I ran PET-OMAD-S calculations in UPET 0.3.1 for 13 crystals of space group R3, and the table gives the estimated Vickers hardness and elastic constant C33 that came out of them. The column for mean atomic mass needs no calculation. It follows from the formula of each crystal.

```
crystal      estimated Vickers hardness (GPa)  C33 (GPa)  mean atomic mass (u)
Ge3Sn3N8                                    8        278                 49.01
Si5GeSnC5                                  17        348                 32.65
Si3Ge3N8                                   18        444                 29.59
Ga7Sb3As4                                   5        116                 82.36
AlGa7Sb2As6                                 5         96                 75.51
Si3Sn3N8                                   11        382                 39.46
Si13Ge                                      8        169                 31.27
Si13C                                       9        198                 26.94
Al5InAsP5                                   6        150                 39.96
Al2Ga3InN6                                 14        335                 38.50
Ga7Sb3AsP3                                  5        126                 72.94
Si13Sn                                      7        159                 34.56
Ga7Sb3P4                                    6        130                 69.80
```

A higher elastic constant C33 usually goes with a higher estimated Vickers hardness here. Ge3Sn3N8 and Si13C go against this: with 278 GPa against 198 GPa, Ge3Sn3N8 has the higher elastic constant C33, while its estimated Vickers hardness (8 GPa) is lower than that of Si13C (9 GPa). Averaged over the 4 crystals that contain antimony, the estimated Vickers hardness is 5 GPa, compared with 11 GPa for the remaining crystals.